Using VASP 6.6.1 and PBEsol, we obtained the elastic constant C44 and refractive index of 6 crystals that contain zirconium, listed in the table that follows. We include the mean atomic mass for reference. It is obtained from the formula, not computed.

```
crystal	structure	mean atomic mass (u)	C44 (GPa)	long-wavelength refractive index
ZrGeO4	P-42_1m	37.98	107.4	2.232
ZrSiO4	I4_1/amd	30.55	103.8	2.046
ZrHfO4	I4_1/a	55.62	31.6	2.316
ZrHfGe2O8	P-4m2	45.25	42.2	2.079
Sr2ZrHfO6	P4/m	54.09	93.6	2.136
ZrHfO4	I-4m2	55.62	22.3	2.076
```

Broadly, where the mean atomic mass is higher, the elastic constant C44 is lower. One departure concerns ZrGeO4 and ZrSiO4. With 37.98 u, ZrGeO4 has a higher mean atomic mass than ZrSiO4 with 30.55 u, but its elastic constant C44 is higher: 107.4 GPa compared with 103.8 GPa. The elastic constant C44 ranges from 22.3 GPa for ZrHfO4 (I-4m2) to 107.4 GPa for ZrGeO4.